## A table of Poisson's ratio, mean nearest-neighbour distance and elastic constant C44 for crystals of space group R-3m

The table below lists the Poisson's ratio, mean nearest-neighbour distance and elastic constant C44 of 9 crystals of space group R-3m, all calculated with MACE-MPA-0 in MACE.

| crystal | Poisson's ratio | mean nearest-neighbour distance (Å) | C44 (GPa) |
|---|---|---|---|
| LaTlTe2 | 0.2763 | 3.3248 | 15.77 |
| Sc2AsS | 0.2081 | 2.6721 | 77.22 |
| ZrSn3S8 | 0.2470 | 2.5956 | 19.72 |
| Li4HgP2 | 0.2761 | 2.5120 | 9.26 |
| LiGa4Fe6 | 0.3065 | 2.4679 | 37.77 |
| Zr6NbN7 | 0.3008 | 2.2876 | 146.06 |
| Hf3Cr2N5 | 0.3129 | 2.1541 | 98.37 |
| Zn2Al3GaO8 | 0.2891 | 1.9475 | 76.59 |
| Cu3AgO2 | 0.4652 | 1.9102 | 2.42 |

Crystals with a higher Poisson's ratio tend to have a smaller mean nearest-neighbour distance, although the trend is not strict. LaTlTe2 and ZrSn3S8 are an example that does not fit. Although the Poisson's ratio of LaTlTe2 is higher (0.2763, versus 0.2470 for ZrSn3S8), its mean nearest-neighbour distance is larger (3.3248 Å, versus 2.5956 Å). LiGa4Fe6 and Zn2Al3GaO8 likewise do not follow this pattern. With 0.3065, LiGa4Fe6 has a higher Poisson's ratio than Zn2Al3GaO8, which has 0.2891, but the mean nearest-neighbour distance of LiGa4Fe6 (2.4679 Å) is larger than that of Zn2Al3GaO8 (1.9475 Å).